Table of surface energy and work function for films with (0001) faces

The following table covers 17 films with (0001) faces. The surface energy and work function given there were calculated in CP2K with PBE.

| crystal | crystal structure | film | surface energy (J/m²) | work function (eV) |
|---|---|---|---|---|
| Te(0001) | P3_121 | 10.0 Å | 0.34 | 4.4 |
| Hf(0001) | hcp | 17.7 Å | 1.80 | 4.5 |
| NbSi2(0001) | P6_222 | 8.8 Å | 2.27 | 4.1 |
| Nb3Te4(0001) | P6_3/m | 3.7 Å | 0.43 | 4.3 |
| Rh(0001) | hcp | 8.8 Å | 2.03 | 5.3 |
| Lu(0001) | hcp | 10.7 Å | 1.17 | 3.2 |
| NiSi2(0001) | CdI2 type | 21.2 Å | 1.63 | 5.5 |
| Al3Ni2(0001) | P-3m1 | 14.8 Å | 1.70 | 4.2 |
| WPb2(0001) | P6_222 | 5.1 Å | 0.33 | 4.0 |
| Ru(0001) | hcp | 10.7 Å | 2.67 | 5.0 |
| Zr3N2(0001) | R-3c | 7.9 Å | 2.37 | 4.5 |
| NbCo3(0001) | P6_3/mmc | 4.1 Å | 2.54 | 4.6 |
| ScHf3(0001) | P6_3/mmc | 10.1 Å | 1.68 | 4.3 |
| NaMo3Se3(0001) | P6_3/m | 11.3 Å | 0.89 | 4.5 |
| ZnPd3(0001) | P6_3/mmc | 9.0 Å | 1.22 | 4.9 |
| W3Mo(0001) | R-3m | 3.7 Å | 3.44 | 4.0 |
| TaSi2(0001) | P6_222 | 11.0 Å | 2.44 | 4.4 |

The work function ranges from 3.2 eV for Lu(0001) to 5.5 eV for NiSi2(0001). In this table, the surface energy and the work function do not appear to be related in any clear way.